Calculated values of median optical transition energy, elastic constant C11 and onset of strong absorption for crystals that contain oxygen

The table below lists the median optical transition energy, elastic constant C11 and onset of strong absorption of 6 crystals that contain oxygen. All values were calculated with PBEsol in VASP 6.6.1.

| crystal | structure | median optical transition energy (eV) | C11 (GPa) | onset of absorption above 10 per μm (eV) |
|---|---|---|---|---|
| SiO2 | P3_221 | 12.788 | 75 | 7.50 |
| Sr2ZrSnO6 | P4/mmm | 8.113 | 283 | 4.47 |
| AlCuO2 | P6_3/mmc | 4.462 | 301 | 2.61 |
| LaGaO3 | cubic perovskite | 7.873 | 336 | 4.19 |
| ZrGeO3 | cubic perovskite | 4.401 | 343 | 2.50 |
| TiGeO3 | cubic perovskite | 4.449 | 344 | 2.73 |

As a rule, a higher median optical transition energy goes with a lower elastic constant C11, though the rule need not hold for every pair. One exception is LaGaO3. Its median optical transition energy of 7.873 eV exceeds the 4.462 eV of AlCuO2, but its elastic constant C11 (336 GPa) is higher than that of AlCuO2 (301 GPa). Of all crystals in the table, TiGeO3 has the highest elastic constant C11, at 344 GPa. The lowest elastic constant C11 belongs to SiO2, at 75 GPa.